Listed here are 7 crystals that contain oxygen with their density and volume per atom, as calculated with revM06 in VASP 6.6.1. I did not calculate the mean atomic mass: it follows from the formula alone.

| crystal | mean atomic mass (u) | density (g/cm³) | volume per atom (Å³) |
|---|---|---|---|
| HgO (wurtzite) | 108.29 | 10.557 | 17.033 |
| LaAlO3 (cubic perovskite) | 42.78 | 6.541 | 10.860 |
| Ga2O3 (R-3c) | 37.49 | 6.440 | 9.666 |
| AlGa3O6 (R3) | 33.21 | 5.911 | 9.331 |
| AlGaO3 (R3c) | 28.94 | 5.348 | 8.987 |
| Al3GaO6 (R3) | 24.67 | 4.712 | 8.693 |
| Al2O3 (R-3c) | 20.39 | 4.036 | 8.390 |

The volume per atom ranges from 8.390 Å³ for Al2O3 to 17.033 Å³ for HgO. Ranking the crystals by volume per atom gives precisely the ranking by density. Taking only the 4 crystals that contain gallium, I get a mean volume per atom of 9.169 Å³. For the rest the mean is 12.094 Å³.